The table below holds the density of states near the Fermi level and work function for 7 sheets that contain sulfur. All values are computed with LDA in GPAW. I took the crystal structures as relaxed with rev-vdW-DF2 and did not relax them again.

```
crystal            form  DOS within 0.2 eV of the Fermi level (states/eV per atom)  work function (eV)
Ti2W2Te7S  single layer                                                        0.6                 5.1
MnSeS          2 layers                                                        0.5                 5.6
NiSBr          2 layers                                                        0.6                 5.7
NbS2           3 layers                                                        0.9                 6.4
HfVTe2S2       2 layers                                                        0.7                 5.3
Ga2FeS4        2 layers                                                        0.7                 4.4
HfCrTe2S2  single layer                                                        0.4                 5.4
```

The work function and the density of states near the Fermi level do not follow each other in any clear way here. In this table NbS2 reaches the largest work function, 6.4 eV, while Ga2FeS4 has the smallest work function, 4.4 eV.